The lattice parameters a of 12 crystals of the CsCl type were calculated with RPBE by means of the unnamed code. The values are reported in the table below. The mean atomic mass given in the table is not a result of the calculations but follows directly from the formula.

| crystal | mean atomic mass (u) | a (Å) |
|---|---|---|
| BeNi | 33.9 | 2.63 |
| CoAl | 43.0 | 2.87 |
| TiNi | 53.3 | 3.04 |
| TiCo | 53.4 | 3.01 |
| LiAg | 57.4 | 3.24 |
| RuAl | 64.0 | 3.02 |
| CuZn | 64.5 | 3.00 |
| YRh | 95.9 | 3.47 |
| HfCo | 118.7 | 3.20 |
| HfPd | 142.5 | 3.36 |
| YHg | 144.7 | 3.77 |
| TlI | 165.6 | 4.45 |

The largest lattice parameter a in the table is found for TlI (4.45 Å), and the smallest lattice parameter a for BeNi (2.63 Å). A tendency is seen for the lattice parameter a to increase with the mean atomic mass: crystals with a higher mean atomic mass mostly show a larger lattice parameter a. Comparison of CuZn with TiNi shows a departure from this pattern. The mean atomic mass of CuZn is higher (64.5 u compared with 53.3 u), whereas its lattice parameter a is smaller (3.00 Å compared with 3.04 Å).